The following table gives the density, net spin moment per atom and volume per atom for 8 crystals of three elements. These values come from r2SCAN calculations carried out in VASP. The mean atomic mass follows from the formula alone and does not depend on the calculations.

```
crystal  structure  density (g/cm³)  net moment per atom (μB)  volume per atom (Å³)  mean atomic mass (u)
MnPtSb    P4_2/mmc           10.025                     1.540                 20.53                   124
CaVO3         Cmcm            2.748                     0.200                 16.80                    28
RbV2O5        Pmmn            3.580                     0.125                 15.50                    33
GdInO3        P3m1            7.993                     1.400                 13.30                    64
CoNiPt        I4mm           13.912                     1.025                 12.44                   104
Fe6CoPt     P4/mmm            9.981                     2.424                 12.25                    74
ZrMnO3         R-3            5.266                     0.000                 12.24                    39
LiFeO2    I4_1/amd            4.431                     1.242                  8.88                    24
```

- Values of the density lie between 2.748 g/cm³, for CaVO3, and 13.912 g/cm³, for CoNiPt.
- Crystals with a higher density tend to have a higher mean atomic mass as well.
- The trend does not hold for CoNiPt and MnPtSb. Although the density of CoNiPt is higher (13.912 g/cm³ compared with 10.025 g/cm³), its mean atomic mass is lower, at 104 u against 124 u.
- The lower density of MnPtSb follows from its larger volume per atom: 20.53 Å³ for MnPtSb and 12.44 Å³ for CoNiPt. This outweighs its heavier atoms.